Listed in the table are the mean nearest-neighbour distances of 11 crystals that contain gallium, computed with CHGNet 0.3.0 using the the chgnet package code. The mean atomic mass in the table is not a calculated result. It follows directly from the chemical formula.

```
crystal	structure	mean atomic mass (u)	mean nearest-neighbour distance (Å)
Al3GaO6	R-3	25	1.879
LiGaO2	I4_1/amd	27	1.998
Al2GaInO6	P-3m1	33	1.934
Ga3AlN4	P-43m	37	1.928
Al5GaAs3P3	P3m1	44	2.407
GaIn3O6	R3	51	2.072
GaInCdO4	R3m	52	2.069
Ga2AsN	R3m	57	2.124
GaAlAs2	Cm	62	2.482
Ga3AlAs4	Pmm2	67	2.482
Al2Ga2Sb3As	R3m	79	2.611
```

At one end of the range is Al2Ga2Sb3As, whose mean nearest-neighbour distance is largest in the table at 2.611 Å, and at the other end is Al3GaO6, whose mean nearest-neighbour distance is smallest, at 1.879 Å. As a rule, though not without exceptions, the crystals whose mean atomic mass is higher also have a larger mean nearest-neighbour distance. One exception is worth pointing out: Ga3AlN4 has a higher mean atomic mass than LiGaO2 (37 u against 27 u), but its mean nearest-neighbour distance is smaller, 1.928 Å compared with 1.998 Å. GaInCdO4 and Al5GaAs3P3 likewise do not follow this pattern. With 52 u, GaInCdO4 has a higher mean atomic mass than Al5GaAs3P3, which has 44 u, but the mean nearest-neighbour distance of GaInCdO4 (2.069 Å) is smaller than that of Al5GaAs3P3 (2.407 Å).